Calculations with PBEsol in VASP provided the mean nearest-neighbour distance and density of 11 crystals that contain niobium, which are presented in the following table.

| crystal | mean nearest-neighbour distance (Å) | density (g/cm³) |
|---|---|---|
| Ti3NbO8 (C2/m) | 1.97 | 4.7 |
| NbCrSi4N6 (P-3m1) | 1.96 | 5.3 |
| K2TaNbO6 (Imm2) | 2.11 | 5.8 |
| Sr3HfNb2O9 (P-3m1) | 2.18 | 6.5 |
| ZrNbC2 (P4/nmm) | 2.23 | 7.3 |
| NbRuCN (P-6m2) | 2.03 | 7.7 |
| TaNb2WO8 (Pmmm) | 2.00 | 8.2 |
| ZrHf2NbO8 (P-42m) | 2.04 | 8.6 |
| TaNb5C3N3 (P31m) | 2.19 | 9.4 |
| ZrTa3Nb2Sn2 (Pmm2) | 2.69 | 11.7 |
| Ta2NbCo9 (P-3m1) | 2.53 | 11.8 |

The data suggest a general tendency: where the mean nearest-neighbour distance is larger, the density is usually higher too. An exception is K2TaNbO6. Its mean nearest-neighbour distance (2.11 Å) is larger than that of TaNb2WO8 (2.00 Å), yet its density, 5.8 g/cm³, is lower than the 8.2 g/cm³ of TaNb2WO8.